Calculations with PBEsol in GPAW 26.7.0 give the mean nearest-neighbour distance and band gap for each of the 13 sheets that contain gallium in the table.

| crystal | mean nearest-neighbour distance (Å) | band gap (eV) |
|---|---|---|
| GaGeSbTe4 | 2.8556 | 0.00 |
| Ga2GeTe4 | 2.7586 | 0.00 |
| ScGaGeTe4 | 2.7734 | 0.00 |
| Ga2Sb2Te5S | 2.7547 | 0.00 |
| AlGa2Sb3Se9 | 2.6365 | 0.50 |
| Ga4Te3Se | 2.5238 | 1.37 |
| AlGaSeS | 2.3769 | 1.85 |
| AlGa5Se3S3 | 2.3731 | 1.85 |
| Al3GaIn2Se4S2 | 2.4195 | 2.00 |
| Ga8TeSe3S4 | 2.3960 | 2.05 |
| Al2GaIn3S6 | 2.4121 | 2.12 |
| AlGa2In3S6 | 2.4148 | 2.16 |
| Ga6Se5S | 2.4252 | 2.18 |

Averaged over the 3 crystals that contain germanium, the band gap comes to 0.00 eV, compared with 1.61 eV for the rest. Crystals with a larger band gap tend to have a smaller mean nearest-neighbour distance, though not without exception. Compare Ga6Se5S with AlGa5Se3S3: the band gap is larger for Ga6Se5S (2.18 eV) than for AlGa5Se3S3 (1.85 eV), while the mean nearest-neighbour distance of Ga6Se5S (2.4252 Å) is larger than that of AlGa5Se3S3 (2.3731 Å). This is an exception to the tendency. AlGa2In3S6 and AlGaSeS also go against the tendency. The band gap of AlGa2In3S6 is larger, 2.16 eV compared with 1.85 eV, but its mean nearest-neighbour distance is larger, with 2.4148 Å against 2.3769 Å for AlGaSeS.